Table of defect formation energy and maximum gap near the Fermi level, point defects in crystals that contain tin

Scope: 8 point defects in crystals that contain tin. Quantities: defect formation energy and maximum gap near the Fermi level. All were calculated with PBEsol in Quantum ESPRESSO.

```json
[
  {"crystal": "GeSn5N8", "crystal structure": "F-43m", "defect": "Ge-on-Sn antisite (4-fold site), cell of 28 atoms", "defect formation energy (eV)": -0.08, "max. gap near the Fermi level (eV)": 0.30},
  {"crystal": "SnSeS", "crystal structure": "–", "defect": "Se-on-S antisite (site 2 of 3), sheet, cell of 27 atoms", "defect formation energy (eV)": 0.15, "max. gap near the Fermi level (eV)": 0.83},
  {"crystal": "BaSnO3", "crystal structure": "P4/mmm", "defect": "O vacancy (site 1 of 2), −3% biaxial strain in the (001) plane, cell of 29 atoms", "defect formation energy (eV)": 3.82, "max. gap near the Fermi level (eV)": 1.04},
  {"crystal": "SnS2", "crystal structure": "–", "defect": "S-on-Sn antisite, sheet, cell of 36 atoms", "defect formation energy (eV)": 3.32, "max. gap near the Fermi level (eV)": 1.42},
  {"crystal": "SnPbO3", "crystal structure": "R3c", "defect": "Pb-on-Sn antisite, cell of 30 atoms", "defect formation energy (eV)": 2.65, "max. gap near the Fermi level (eV)": 1.27},
  {"crystal": "Ba2ZrSnO6", "crystal structure": "P4/mmm", "defect": "O vacancy (next to 2 Zr), cell of 29 atoms", "defect formation energy (eV)": 6.53, "max. gap near the Fermi level (eV)": 2.87},
  {"crystal": "SnO2", "crystal structure": "I4/m", "defect": "Sn vacancy, cell of 35 atoms", "defect formation energy (eV)": 7.01, "max. gap near the Fermi level (eV)": 1.47},
  {"crystal": "SnPbTeS", "crystal structure": "R3m", "defect": "Pb vacancy, cell of 27 atoms", "defect formation energy (eV)": 1.05, "max. gap near the Fermi level (eV)": 0.30}
]
```

In most cases, a larger maximum gap near the Fermi level goes with a higher defect formation energy. An exception: the Se-on-S antisite in SnSeS has a larger maximum gap near the Fermi level than the Pb vacancy in SnPbTeS (0.83 eV, 0.30 eV), but a lower defect formation energy (0.15 eV, 1.05 eV). The 4 crystals that contain oxygen have a mean maximum gap near the Fermi level of 1.66 eV. The others average 0.71 eV.

Note on defects: neutral charge, with atoms exchanged with the pure elements.